**Results for crystals of space group I-42d that contain oxygen: band gap and mean nearest-neighbour distance**

Calculations with PBE in VASP 6.6.1 provide the band gap and mean nearest-neighbour distance of 14 crystals of space group I-42d that contain oxygen, which are set out in the table below. The mean atomic mass listed in the table is not a result of the calculations but follows directly from the chemical formula.

```
crystal  mean atomic mass (u)  band gap (eV)  mean nearest-neighbour distance (Å)
ZrHf3O8                    63            4.2                               2.0678
GaAgO2                     52            0.0                               2.0055
SnO2                       50            2.3                               1.9702
Cd2SiO4                    45            1.6                               1.8214
AgBO2                      38            1.2                               1.7410
KNiO2                      32            0.3                               2.0737
Zn2SiO4                    32            2.6                               1.7510
KMnO2                      32            0.0                               2.1076
AlCuO2                     31            0.0                               1.8723
ZnBeO2                     27            2.7                               1.7559
CuBO2                      27            0.7                               1.6624
Mg2SiO4                    20            4.2                               1.7495
SiO2                       20            5.7                               1.6258
LiBO2                      12            7.3                               1.6129
```

On the whole, crystals with a larger mean nearest-neighbour distance also tend to have a higher mean atomic mass, although the tendency is not without exceptions. An exception can be seen in KMnO2 compared with SnO2, since KMnO2 has a larger mean nearest-neighbour distance (2.1076 Å as opposed to 1.9702 Å) but a lower mean atomic mass (32 u as opposed to 50 u). The comparison of AlCuO2 with AgBO2 gives a further exception. Here the larger mean nearest-neighbour distance belongs to AlCuO2 (1.8723 Å, against 1.7410 Å for AgBO2), while the mean atomic mass of AlCuO2, at 31 u, is lower than the 38 u found for AgBO2. The largest mean nearest-neighbour distance in the table is found for KMnO2, namely 2.1076 Å, and the smallest for LiBO2, namely 1.6129 Å. A close match in mean nearest-neighbour distance does not guarantee a similar mean atomic mass: ZrHf3O8 and KNiO2, with 2.0678 Å and 2.0737 Å, have a mean atomic mass of 63 u and 32 u respectively.